**Volumes per atom computed for crystals of space group P-6m2**

This file covers 13 crystals of space group P-6m2. Their volumes per atom are results of calculations with PET-OMAD-S in UPET 0.3.1, not measured values. Unlike the other columns, the mean atomic mass is obtained from the formula alone.

\begin{tabular}{lrr}
\hline
crystal & volume per atom (Å³) & mean atomic mass (u) \\
\hline
Lu2ScGaO6 & 12.6 & 56 \\
AlInGe4N2 & 16.8 & 58 \\
TaMoN2 & 10.3 & 76 \\
TaNb2P3 & 15.5 & 77 \\
ScAuSi & 17.2 & 90 \\
RbSn2AsBr2 & 31.0 & 93 \\
Co3Ru3WMo & 12.6 & 95 \\
Ba2Ag2SeC & 24.3 & 97 \\
TaW2N3 & 10.3 & 98 \\
TiTaWC & 13.9 & 106 \\
In5Hg & 25.3 & 129 \\
CuPt3 & 14.3 & 162 \\
NbIr6W & 14.4 & 179 \\
\hline
\end{tabular}

In this table, the mean atomic mass and the volume per atom show no clear relation. For the 4 crystals that contain tantalum, the volume per atom averages 12.5 Å³. The other crystals average 18.7 Å³. Ba2Ag2SeC and TaW2N3 have nearly the same mean atomic mass (97 u and 98 u) but clearly different values of the volume per atom (24.3 Å³ and 10.3 Å³).